**Computed energy above the bulk and layer spacing for sheets that contain hafnium**

Calculations with PBE+D3(BJ) in the unnamed plane-wave code gave the energy above the bulk and layer spacing of 7 sheets that contain hafnium, which are listed in the table.

```
crystal         form  energy above the bulk (J/m²)  layer spacing (Å)
Hf2Se3S3    2 layers                          0.43              9.043
HfTeSe      3 layers                          0.48              6.389
ZrHfSnSe6   3 layers                          0.41              6.127
HfTaSe4     2 layers                          0.56              6.104
Hf4PtSe2S8  2 layers                          0.45              5.864
ZrHfS4      2 layers                          0.42              5.765
ZrHf2TiS8   3 layers                          0.46              5.712
```

The energy above the bulk was highest for HfTaSe4, with 0.56 J/m², and lowest for ZrHfSnSe6, with 0.41 J/m². The layer spacing and the energy above the bulk showed no evident connection across these crystals. The layer spacing hardly differed between ZrHfSnSe6 (6.127 Å) and HfTaSe4 (6.104 Å), while the energy above the bulk did: 0.41 J/m² against 0.56 J/m².